Single layers: ionisation energy, mean nearest-neighbour distance and band gap

Below you'll find ionisation energy, mean nearest-neighbour distance and band gap of 12 single layers, as calculated with r2SCAN+D3(BJ)-ATM in the unnamed plane-wave code.

```
crystal  ionisation energy (eV)  mean nearest-neighbour distance (Å)  band gap (eV)
CaBiS2F                     5.0                               2.4949          0.997
BiSbS3                      6.1                               2.6056          1.081
Y2Te2Se                     6.2                               2.9753          1.338
GeBiTe3                     5.5                               2.6669          1.357
WMoSe4                      5.4                               2.5262          1.592
WS2                         5.9                               2.4060          1.964
SnS2                        7.1                               2.5700          1.969
InSe                        6.2                               2.6446          2.030
Sn2O3                       5.6                               2.0706          2.418
GaTeCl                      6.8                               2.3253          2.726
AlN                         5.6                               1.7912          3.468
BN                          6.0                               1.4427          5.230
```

Of all entries, Y2Te2Se shows the largest mean nearest-neighbour distance, 2.9753 Å, and BN the smallest, 1.4427 Å. Mostly, the crystals with a larger mean nearest-neighbour distance show a smaller band gap.

An exception shows up with InSe, whose mean nearest-neighbour distance of 2.6446 Å is larger than that of CaBiS2F (2.4949 Å). Its band gap, 2.030 eV, is nonetheless larger than the 0.997 eV of CaBiS2F. The same thing happens with GeBiTe3 and BiSbS3. Although GeBiTe3 has a larger mean nearest-neighbour distance (2.6669 Å vs. 2.6056 Å), its band gap is larger, with 1.357 eV for GeBiTe3 against 1.081 eV for BiSbS3.